## Results for crystals of two elements: band gaps

This page collects calculated band gaps for 11 crystals of two elements. The calculations used QSGW as implemented in VASP 6.6.1. The geometries used here were relaxed with r2SCAN+rVV10 in a separate step. The mean atomic mass is not a calculated result. It follows from the formula.

```
crystal            band gap (eV)  mean atomic mass (u)
BN (NiAs type)               2.7                    12
BN (zinc blende)             6.8                    12
BN (P-6m2)                   7.1                    12
BN (P6_3/mmc)                6.9                    12
CoCl2 (CdI2 type)            7.7                    43
CoCl2 (R-3m)                 7.8                    43
ZrS2 (P6_3mc)                2.2                    52
GeS (Pnma)                   1.7                    52
GeSe (Pnma)                  1.5                    76
PtS2 (P6_3mc)                1.7                    86
PbS2 (P6_3mc)                0.9                    90
```

CoCl2 (R-3m) has the largest band gap, at 7.8 eV. PbS2 has the smallest, at 0.9 eV. The band gap and the mean atomic mass tend to move in opposite directions: where the band gap is larger, the mean atomic mass is usually lower. Compare CoCl2 (CdI2 type) and BN (NiAs type): the band gap of CoCl2 (CdI2 type) is larger (7.7 eV against 2.7 eV), while its mean atomic mass of 43 u is higher than the 12 u of BN (NiAs type). Averaged over the 4 crystals that contain sulfur, the band gap is 1.6 eV. For the rest it is 5.8 eV.